Computed band gap and electron affinity of films that contain indium

For 16 films that contain indium, the table gives the band gap and electron affinity that Quantum ESPRESSO yields at the PBE level.

\begin{tabular}{lrrrr}
\hline
crystal & crystal structure & film & band gap (eV) & electron affinity (eV) \\
\hline
GaIn3Sb4(010) & Cm & 9.2 Å & 0.661 & 3.910 \\
GaIn2As2P(100) & I-4m2 & 8.4 Å & 0.904 & 4.057 \\
AlGa2In2P5(11-20) & R3m & 6.0 Å & 0.654 & 4.761 \\
Ga3In2P5(100) & Imm2 & 6.0 Å & 0.698 & 4.667 \\
AlInO3(11-20) & R3c & 5.2 Å & 1.504 & 4.852 \\
GaInS3(10-10) & R32 & 5.6 Å & 1.924 & 4.439 \\
In2SbP(11-20) & R3m & 4.4 Å & 1.442 & 3.640 \\
In2O3(10-11) & R-3c & 4.6 Å & 1.059 & 4.807 \\
Ga2In3Sb4As(11-20) & R3m & 4.5 Å & 1.080 & 3.800 \\
Sc2InN3(10-10) & P-3m1 & 8.5 Å & 0.247 & 3.462 \\
AlGa3InAs5(010) & Cm & 8.3 Å & 1.127 & 3.900 \\
GaInCu2O4(11-20) & P-3m1 & 4.8 Å & 0.282 & 4.386 \\
InAlN2(100) & Pna2\_1 & 11.5 Å & 0.907 & 4.323 \\
GaIn2As3(11-20) & P3m1 & 6.4 Å & 0.516 & 4.434 \\
InBP2(11-20) & R3m & 7.4 Å & 0.598 & 4.377 \\
Al4InAs2P3(11-20) & R3m & 6.0 Å & 0.504 & 4.943 \\
\hline
\end{tabular}

In this table, the electron affinity and the band gap show no clear relation.